# Young's modulus, Debye temperature and mean nearest-neighbour distance of elemental crystals

Here we give calculated Young's modulus, Debye temperature and mean nearest-neighbour distance for 7 elemental crystals. All values come from RPBE runs in SIESTA.

| crystal | Young's modulus (GPa) | elastic Debye temperature (K) | mean nearest-neighbour distance (Å) |
|---|---|---|---|
| Ca (fcc) | 23.7 | 228 | 3.9120 |
| Si (diamond) | 153.8 | 639 | 2.3837 |
| Ge (diamond) | 97.7 | 325 | 2.5468 |
| Sn (diamond) | 49.7 | 193 | 2.9220 |
| C (diamond) | 1079.7 | 2192 | 1.5593 |
| Al (fcc) | 96.0 | 480 | 2.8495 |
| Mg (fcc) | 38.5 | 343 | 3.2316 |

On the whole, entries whose Debye temperature is higher also show a higher Young's modulus. Despite a Debye temperature of 228 K, higher than the 193 K of Sn, Ca has a Young's modulus of 23.7 GPa, which is lower than the 49.7 GPa of Sn.